The table below lists mean nearest-neighbour distance and density for 15 crystals of space group P6_3/mmc. All values were calculated with rSCAN in GPAW.

| crystal | mean nearest-neighbour distance (Å) | density (g/cm³) |
|---|---|---|
| TaGe | 2.542 | 9.658 |
| LuGaO3 | 1.999 | 8.076 |
| TlSe | 2.913 | 7.104 |
| BiTe | 3.141 | 6.730 |
| V2GeC | 2.177 | 6.598 |
| Na2Pt | 2.890 | 6.399 |
| SrPdAs | 2.763 | 6.258 |
| Sn | 2.836 | 5.592 |
| YGaO3 | 2.003 | 5.534 |
| Ge | 2.453 | 5.280 |
| CoSi | 2.231 | 4.945 |
| Li3Sb | 2.711 | 2.978 |
| Na3Sb | 3.127 | 2.691 |
| AlP | 2.336 | 2.461 |
| Si | 2.351 | 2.317 |

For density, TaGe is at the top with 9.658 g/cm³. Si is at the bottom with 2.317 g/cm³. I see no clear relation between density and mean nearest-neighbour distance in this table.